Listed below are the elastic constant C11, lattice parameter a and density of 6 crystals with the Heusler structure. None of the values is taken from experiment: each was calculated with CHGNet 0.3.0, with the chgnet package used for the runs.

\begin{tabular}{lrrr}
\hline
crystal & C11 (GPa) & a (Å) & density (g/cm³) \\
\hline
LiGa2Ni & 72.8 & 5.929 & 6.54 \\
LiGa2Pd & 54.9 & 6.206 & 7.03 \\
MnGaCo2 & 228.1 & 5.721 & 8.60 \\
MnGaNi2 & 122.9 & 5.789 & 8.29 \\
LiGa2Pt & 73.0 & 6.174 & 9.64 \\
LiGa2Ru & 78.5 & 6.119 & 7.17 \\
\hline
\end{tabular}

At one end of the range lies MnGaCo2, whose elastic constant C11 of 228.1 GPa is the highest in the table. At the other end lies LiGa2Pd, with 54.9 GPa. The elastic constant C11 and the lattice parameter a are seen to move in opposite directions in most cases, so that crystals with a higher elastic constant C11 tend to show a smaller lattice parameter a. An exception to this is found in LiGa2Pt and LiGa2Ni. The elastic constant C11 of LiGa2Pt is higher (73.0 GPa against 72.8 GPa), yet its lattice parameter a is larger, at 6.174 Å compared with 5.929 Å.